### Change in volume per atom and substitution energy of gallium-doped crystals

The table lists the change in volume per atom and substitution energy of 8 gallium-doped crystals. All values were calculated with PBEsol in Quantum ESPRESSO.

| crystal | crystal structure | defect | change in volume (%) | substitution energy (eV) |
|---|---|---|---|---|
| InN | wurtzite | Ga-doped, cell of 36 atoms | -1.6 | -0.9 |
| CdAs2 | I4_122 | Ga-doped, cell of 24 atoms | -0.8 | 0.2 |
| AlNi | CsCl type | Ga-doped, cell of 32 atoms | 0.1 | 0.5 |
| YZn | CsCl type | Ga-doped, cell of 32 atoms | 0.1 | -0.7 |
| GeC | zinc blende | Ga-doped, cell of 32 atoms | 0.3 | 1.0 |
| LiInAg2 | Heusler | Ga-doped, cell of 32 atoms | 0.6 | 0.9 |
| SiGeO4 | P-42_1m | Ga-doped, cell of 24 atoms | 1.0 | 1.2 |
| SiC | wurtzite | Ga-doped, cell of 36 atoms | 1.1 | 2.6 |

Of all the crystals, Ga-doped SiC has the largest change in volume per atom. It is 1.1 %. At the other end stands Ga-doped InN, with -1.6 %. As a rule, the substitution energy is higher in the crystals whose change in volume per atom is larger. The rule is not strict. The trend fails for Ga-doped YZn and Ga-doped CdAs2. Their change in volume per atom values are 0.1 % and -0.8 %. Their substitution energy values are -0.7 eV and 0.2 eV. The substitution energy of Ga-doped YZn is lower, although its change in volume per atom is larger. Each defect is neutral. Its energy assumes that atoms are exchanged with the pure elements.